We calculated the density of states near the Fermi level and Fermi velocity of 9 crystals of space group I4/mmm at the PBE level with Elk 10.4.9. The values are listed in the table below. The structures employed here were taken from earlier relaxations performed with PBEsol. The mean atomic mass is fixed by the chemical formula and is therefore not a result of the calculations.

| crystal | mean atomic mass (u) | DOS within 0.2 eV of the Fermi level (states/eV per atom) | mean Fermi velocity (×10⁵ m/s) |
|---|---|---|---|
| HfNi2 | 99 | 0.770 | 3.330 |
| RuMo2 | 98 | 0.768 | 6.120 |
| Pt2Si | 139 | 0.248 | 10.521 |
| Hg | 201 | 0.240 | 11.570 |
| In | 115 | 0.439 | 15.325 |
| TaNb2 | 122 | 1.351 | 4.926 |
| TaSi2 | 79 | 0.275 | 7.687 |
| Al2Mo | 50 | 0.898 | 3.085 |
| Sn | 119 | 0.521 | 15.601 |

There is a general tendency for the density of states near the Fermi level to decrease as the Fermi velocity increases. A comparison of Sn and Pt2Si runs against this tendency. Sn has the higher Fermi velocity of the two (15.601 ×10⁵ m/s against 10.521 ×10⁵ m/s), while its density of states near the Fermi level (0.521 states/eV per atom) is higher than that of Pt2Si (0.248 states/eV per atom). The density of states near the Fermi level ranges from 0.240 states/eV per atom for Hg to 1.351 states/eV per atom for TaNb2.